The density, volume per atom and minimum direct gap given here for 15 crystals that contain zirconium were obtained by calculation, using optB88-vdW as implemented in SIESTA. The mean atomic mass in the table is not a result of the calculations. It follows directly from the chemical formula.

```
crystal,structure,mean atomic mass (u),density (g/cm³),volume per atom (Å³),minimum direct gap (eV)
ZrO2,Pca2_1,41,5.889,11.6,3.9
ZrTiS4,P-3m1,45,3.529,21.0,0.4
Ba2Sc4ZrHfO12,Pm,46,5.919,12.9,3.5
ZrGeCl6,P-31m,47,2.787,28.0,2.5
ZrWO5,I4mm,51,4.244,19.8,1.3
Ba2ZrTiO6,P4/mmm,51,6.037,14.0,2.3
ZrHfGe2O6,Pmm2,51,6.004,14.1,1.8
ZrS2,CdI2 type,52,3.806,22.6,1.4
ZrHfO4,P-4m2,56,8.105,11.4,4.2
SrZr2PbO6,P4/mmm,57,6.519,14.6,3.0
ZrHf3O8,P-4m2,63,9.218,11.3,4.2
ZrHfS4,P2/m,66,4.874,22.6,1.0
ZrSeS,C2/m,67,4.571,24.5,0.7
ZrTiI2N2,Pmm2,70,5.073,23.0,0.4
ZrGePb2N4,Cm,79,7.665,17.2,2.0
```

If the table is split into the 8 crystals that contain oxygen and the rest, the mean minimum direct gap is 3.0 eV for the first group and 1.2 eV for the second. The minimum direct gap and the volume per atom tend to run in opposite directions here: a larger minimum direct gap usually comes with a smaller volume per atom. ZrGeCl6 and ZrTiS4 go against this tendency. The minimum direct gap of ZrGeCl6 (2.5 eV) is larger than that of ZrTiS4 (0.4 eV), yet its volume per atom (28.0 Å³) is larger than the volume per atom of ZrTiS4 (21.0 Å³).

Some of these crystals exist only on paper, and calculations of this kind do not show which of them can be made.